The following 9 films that contain aluminium were calculated with PBEsol in GPAW, and the table gives their ionisation energy, electron affinity, band gap and surface energy.

<table>
<tr><th>crystal</th><th>crystal structure</th><th>film</th><th>ionisation energy (eV)</th><th>electron affinity (eV)</th><th>band gap (eV)</th><th>surface energy (J/m²)</th></tr>
<tr><td>ScAlN2(010)</td><td>Pmmn</td><td>4.4 Å</td><td>3.9</td><td>2.490</td><td>1.433</td><td>1.179</td></tr>
<tr><td>Al3As2P(100)</td><td>I-4m2</td><td>6.0 Å</td><td>5.4</td><td>5.193</td><td>0.242</td><td>0.919</td></tr>
<tr><td>AlIn4As3P2(100)</td><td>C2</td><td>9.4 Å</td><td>4.5</td><td>3.552</td><td>0.913</td><td>0.845</td></tr>
<tr><td>Al2Ga4Sb3As3(010)</td><td>Cm</td><td>18.8 Å</td><td>4.7</td><td>4.409</td><td>0.274</td><td>0.609</td></tr>
<tr><td>Al2In2BAs5(010)</td><td>Cm</td><td>7.9 Å</td><td>5.2</td><td>4.337</td><td>0.841</td><td>0.597</td></tr>
<tr><td>ScAlO3(100)</td><td>C2/m</td><td>6.2 Å</td><td>6.6</td><td>2.150</td><td>4.476</td><td>0.591</td></tr>
<tr><td>AlIn2As3(100)</td><td>Imm2</td><td>4.2 Å</td><td>5.3</td><td>3.674</td><td>1.605</td><td>0.526</td></tr>
<tr><td>InAlSb2(11-20)</td><td>R3m</td><td>11.2 Å</td><td>4.7</td><td>4.204</td><td>0.534</td><td>0.521</td></tr>
<tr><td>AlGa4Bi5(100)</td><td>Imm2</td><td>4.5 Å</td><td>4.5</td><td>3.794</td><td>0.697</td><td>0.371</td></tr>
</table>

A larger electron affinity mostly goes with a smaller band gap in this set. The tendency does not hold for Al2In2BAs5(010) compared with InAlSb2(11-20). With a larger electron affinity (4.337 eV, against 4.204 eV for InAlSb2(11-20)), Al2In2BAs5(010) has a larger band gap, 0.841 eV against 0.534 eV. The band gap ranges from 0.242 eV for Al3As2P(100) to 4.476 eV for ScAlO3(100).